**Comparing crystals of space group Pmn2_1 that contain phosphorus by volume per atom and density**

Using PBE in VASP 6.6.1, we calculated the volume per atom and density of 12 crystals of space group Pmn2_1 that contain phosphorus, and the results are collected in the table below. The mean atomic mass needs no calculation of this kind, as it follows from the formula alone.

| crystal | volume per atom (Å³) | density (g/cm³) | mean atomic mass (u) |
|---|---|---|---|
| GaAlP2 | 20.9 | 3.2 | 40 |
| Al2SbP | 25.1 | 3.4 | 52 |
| Al3Ga3As4P2 | 22.7 | 4.0 | 54 |
| Ga2AsP | 22.2 | 4.6 | 61 |
| Mn2CoAuP2 | 13.8 | 8.6 | 71 |
| Ga2SbP | 25.1 | 4.8 | 73 |
| CoCu2AuP2 | 14.4 | 8.6 | 74 |
| Co2ReMoP2 | 12.0 | 10.6 | 77 |
| Ta2NbCrP4 | 15.2 | 8.6 | 79 |
| TaNbAsP | 16.8 | 9.4 | 95 |
| In2SbP | 31.1 | 5.1 | 96 |
| OsAsP | 16.2 | 10.1 | 99 |

In2SbP has the largest volume per atom in the table, 31.1 Å³, and Co2ReMoP2 the smallest volume per atom, 12.0 Å³. A higher density tends to go with a smaller volume per atom in this table. The comparison of In2SbP with GaAlP2 goes against the trend. With 5.1 g/cm³ to 3.2 g/cm³, In2SbP has the higher density, but with 31.1 Å³ to 20.9 Å³, its volume per atom is the larger of the two. One might expect the roomier crystal to be the lighter, but In2SbP is denser than GaAlP2. Its atoms weigh 96 u on average, against 40 u, and since density is mass per volume, that difference decides the matter. A mean volume per atom of 27.1 Å³ for the 3 crystals that contain antimony compares with 17.1 Å³ for all the others.